# Table of maximum zone-centre phonon frequency without LO shift, effective electron mass, minimum optical phonon frequency and minimum direct gap, crystals of space group P312

Set: 6 crystals of space group P312. Quantities: maximum zone-centre phonon frequency without LO shift, effective electron mass, minimum optical phonon frequency and minimum direct gap. Source: PBEsol calculations in Quantum ESPRESSO.

```
crystal   max. phonon at Γ, no LO shift (cm⁻¹)  electron mass (mₑ)  min. optical phonon at Γ (cm⁻¹)  minimum direct gap (eV)
CaZrMoO6                                 742.5                 2.0                              −58                      2.9
CaHfMoO6                                 743.8                 1.7                               15                      2.9
CaMoSnO6                                 731.4                 0.8                               42                      2.2
BaTaSbO6                                 719.2                 0.6                               87                      2.7
LiZnAlF6                                 561.0                 0.6                              144                      6.1
LiMgAlF6                                 572.9                 0.6                              188                      7.6
```

A higher minimum optical phonon frequency usually goes with a smaller effective electron mass in this table. Group 1: the 3 crystals that contain calcium, mean effective electron mass 1.5 mₑ. Group 2: all others, mean effective electron mass 0.6 mₑ. The minus sign on a frequency marks it as imaginary. One imaginary frequency is enough to show that the structure is unstable in this form.